**Crystals that contain selenium: band gaps**

Calculated with HISS in the unnamed plane-wave code, the band gaps of 8 crystals that contain selenium are set out below. Before these calculations, the crystal structures were relaxed with HSE06+D3. Unlike the other values, the mean atomic mass is fixed by the formula and was not calculated.

| crystal | band gap (eV) | mean atomic mass (u) |
|---|---|---|
| H27SeC17 (P-1) | 3.73 | 6.90 |
| H4SeC7 (Pbca) | 3.63 | 13.92 |
| H4SeCN2 (Pmc2_1) | 4.46 | 15.38 |
| SeCO (R3m) | 5.73 | 35.66 |
| Se2C (P4_2/mnm) | 3.51 | 56.65 |
| Se2C (rutile) | 3.47 | 56.65 |
| GaSe (R3m) | 2.28 | 74.35 |
| WSe2 (P6_3/mmc) | 1.60 | 113.93 |

There is a general tendency for a higher mean atomic mass to be accompanied by a smaller band gap. The tendency does not hold for SeCO and H27SeC17. Here the crystal with the higher mean atomic mass, SeCO (35.66 u against 6.90 u), has the larger band gap (5.73 eV against 3.73 eV).